Using the unnamed code at the r2SCAN+D4 level, the maximum gap near the Fermi level and maximum shift of a host atom were worked out for 6 oxygen interstitials, as the table shows.

```
crystal    crystal structure                            defect  max. gap near the Fermi level (eV)  max. shift of a host atom (Å)
NaMgF3                  Pnma  O interstitial, cell of 41 atoms                                4.42                            1.1
RbAsF6                   R-3  O interstitial, cell of 25 atoms                                4.64                            0.9
MgCdS2                  P3m1  O interstitial, cell of 37 atoms                                2.55                            0.7
Bi2SeO5                 Aem2  O interstitial, cell of 33 atoms                                3.40                            0.5
NaLiAsPN4                I-4  O interstitial, cell of 33 atoms                                3.33                            0.5
ThSiO4              I4_1/amd  O interstitial, cell of 37 atoms                                5.00                            0.5
```

No clear link between the maximum shift of a host atom and the maximum gap near the Fermi level emerged from these values.